Band gaps of crystals that contain sulfur

We calculated the band gaps of 11 crystals that contain sulfur with LDA, using GPAW. The results are summarized in the table. Structural relaxation was done beforehand, with PBEsol. The mean atomic mass in the table follows from the chemical formula alone.

```
crystal       structure  band gap (eV)  mean atomic mass (u)
ZnAl2S4          spinel          2.292                    35
ZrS2           fluorite          0.000                    52
Zn2CdS3            P3m1          1.276                    57
MnAg2SnS4         I-42m          0.000                    65
InAgSO              R3m          0.000                    68
Sr3Nb4Pb3S16       C2/m          1.458                    68
InCd2AgS4        Pmn2_1          0.551                    72
TiSnPb2S6          Amm2          0.937                    77
Ag2GePbS4          Aem2          0.000                    78
ZnHgS2              R3m          0.286                    83
Pb6Te2Se3S           Pm          0.265                   147
```

Taking only the 3 crystals that contain zinc, the band gap averages 1.285 eV. The remaining crystals average 0.401 eV. Knowing the band gap of a crystal here says little about its mean atomic mass.

LDA usually gives band gaps that are smaller than those measured.